Computed maximum shift of a host atom and defect formation energy of oxygen interstitials in crystals that contain oxygen

Each of the 7 oxygen interstitials in crystals that contain oxygen in the table has been treated with SevenNet-l3i5 in SevenNet 0.13.0, and the maximum shift of a host atom and defect formation energy given there are the results of these calculations.

| crystal | crystal structure | defect | max. shift of a host atom (Å) | defect formation energy (eV) |
|---|---|---|---|---|
| Zn2GeSnO6 | R3 | O interstitial, cell of 41 atoms | 0.641 | 2.261 |
| LiSiBO4 | I-4 | O interstitial, cell of 36 atoms | 0.434 | 2.244 |
| ZnSnO3 | R-3 | O interstitial, cell of 41 atoms | 0.713 | 2.146 |
| Al2O3 | C2/m | O interstitial, cell of 31 atoms | 0.363 | 7.470 |
| TiSi3O8 | P2/m | O interstitial, cell of 49 atoms | 0.861 | 1.856 |
| SiGeO4 | Cmmm | O interstitial, +2% biaxial strain in the (001) plane, cell of 25 atoms | 0.720 | 3.096 |
| Zr3PbO4F6 | Fm-3m | O interstitial, cell of 29 atoms | 0.167 | 3.380 |

- Broadly speaking, defect formation energy and maximum shift of a host atom move in opposite directions: the crystals whose defect formation energy is higher mostly show a smaller maximum shift of a host atom.
- A comparison of the O interstitial in SiGeO4 with the O interstitial in LiSiBO4 runs the other way. With 3.096 eV against 2.244 eV, the defect formation energy of the O interstitial in SiGeO4 is higher, while its maximum shift of a host atom, 0.720 Å against 0.434 Å, is larger.
- No crystal in the table exceeds the O interstitial in Al2O3 in defect formation energy (7.470 eV), and none falls below the O interstitial in TiSi3O8 (1.856 eV).

Here the defects carry no charge, and the energies assume that atoms are exchanged with the pure elements.